# Calculated surface energy, work function and density of states near the Fermi level of films that contain tantalum

I have now computed surface energy, work function and density of states near the Fermi level for 15 films that contain tantalum with PBEsol, running Quantum ESPRESSO, and the results are collected in the following table.

| crystal | crystal structure | film | surface energy (J/m²) | work function (eV) | DOS within 0.2 eV of the Fermi level (states/eV per atom) |
|---|---|---|---|---|---|
| Ta2V3Si(10-10) | P6_3/mmc | 8.4 Å | 3.04 | 4.378 | 1.056 |
| TaNb3Mo2(11-20) | P-3m1 | 6.8 Å | 2.74 | 4.694 | 1.034 |
| TaNbCS(010) | Imm2 | 4.7 Å | 2.65 | 4.546 | 0.730 |
| Ta2B(001) | Pbcn | 8.4 Å | 3.35 | 3.840 | 0.717 |
| TaMoC2(11-20) | P-6m2 | 5.9 Å | 3.34 | 4.211 | 0.686 |
| ScTaPt2(010) | Amm2 | 7.3 Å | 1.97 | 4.063 | 0.683 |
| Ta2AsP(010) | Imm2 | 8.5 Å | 2.89 | 4.774 | 0.662 |
| Ta2Si3Ge(010) | Amm2 | 7.0 Å | 2.28 | 4.227 | 0.638 |
| HfTaSi2(11-20) | R-3m | 7.3 Å | 2.03 | 4.492 | 0.536 |
| TaN(11-20) | WC type | 7.3 Å | 3.47 | 4.474 | 0.536 |
| TaWSi4(100) | C2/m | 12.0 Å | 2.47 | 4.307 | 0.519 |
| Ta2NbN3(10-10) | P-62m | 9.0 Å | 3.57 | 4.700 | 0.499 |
| TaHgS2(11-20) | R-3m | 6.6 Å | 0.64 | 4.963 | 0.412 |
| Zr2TaC2N(001) | I4/mmm | 13.7 Å | 1.87 | 3.117 | 0.341 |
| TaSb2(001) | C2/m | 21.4 Å | 1.82 | 4.759 | 0.313 |

In this table, the density of states near the Fermi level and the work function show no clear connection.